Point defects in crystals that contain germanium: maximum gap near the Fermi level and maximum shift of a host atom

Here 14 point defects in crystals that contain germanium are set side by side by their maximum gap near the Fermi level and maximum shift of a host atom. Every value was computed with r2SCAN using the unnamed plane-wave code.

```
crystal     crystal structure                                               defect  max. gap near the Fermi level (eV)  max. shift of a host atom (Å)
Si4Ge5Sn                I-4m2                     F interstitial, cell of 31 atoms                               0.238                          0.073
Ti2Pt2SiGe                R3m                         Ge vacancy, cell of 23 atoms                               0.247                          0.066
Ge4Te3S                    Cm                     F interstitial, cell of 33 atoms                               0.429                          0.471
CuIrGeS4                 Imma                     H interstitial, cell of 29 atoms                               0.521                          0.207
SiGe              zinc blende                  Si-on-Ge antisite, cell of 32 atoms                               0.792                          0.034
K2GeAs2                  Ibam                          K vacancy, cell of 29 atoms                               1.209                          0.332
Si5GeN8                  R-3m                     N interstitial, cell of 29 atoms                               1.255                          0.496
Hf3Ge3N8                 Imm2           Ge vacancy (5-fold site), cell of 27 atoms                               1.584                          0.742
CsGeI3                    R3m                         Ge vacancy, cell of 44 atoms                               1.810                          0.443
Ge4Se7S                    C2     S-on-Se antisite (site 3 of 4), cell of 36 atoms                               2.110                          0.078
Al2Ga2GeO8               C2/m  O vacancy (next to 2 Al and 1 Ge), cell of 25 atoms                               2.320                          0.232
BaLi2GeS4               I-42m                         Ba vacancy, cell of 31 atoms                               2.731                          0.154
Si2GeSnO8                Imm2                     H interstitial, cell of 37 atoms                               3.198                          0.289
Zr3GeO8                 I-42m                  Zr-on-Ge antisite, cell of 48 atoms                               4.644                          0.206
```

Comparing the maximum gap near the Fermi level with the maximum shift of a host atom reveals no obvious pattern among these crystals.